What follows is a table of mean nearest-neighbour distances for 7 crystals of two elements, computed with LAK in VASP. Only the mean atomic mass is not a calculated value here. It is taken from the formula of each crystal.

```
crystal  structure  mean atomic mass (u)  mean nearest-neighbour distance (Å)
LuIr     CsCl type                   184                               2.9233
VPt         P4/mmm                   123                               2.7097
SiGe          P3m1                    50                               2.4104
In2O         Pn-3m                    82                               2.2128
Sc2O3       P6/mmm                    28                               2.1400
AlF3     ReO3 type                    21                               1.7987
GeO2      P4_12_12                    35                               1.7527
```

LuIr has the largest mean nearest-neighbour distance in the table, at 2.9233 Å. The smallest mean nearest-neighbour distance belongs to GeO2, at 1.7527 Å. On the whole, the mean nearest-neighbour distance goes up with the mean atomic mass: where the mean atomic mass is higher, the mean nearest-neighbour distance is mostly larger too. An example that does not fit is In2O, whose mean atomic mass of 82 u is higher than the 50 u of SiGe, while its mean nearest-neighbour distance, at 2.2128 Å, is smaller than the 2.4104 Å of SiGe.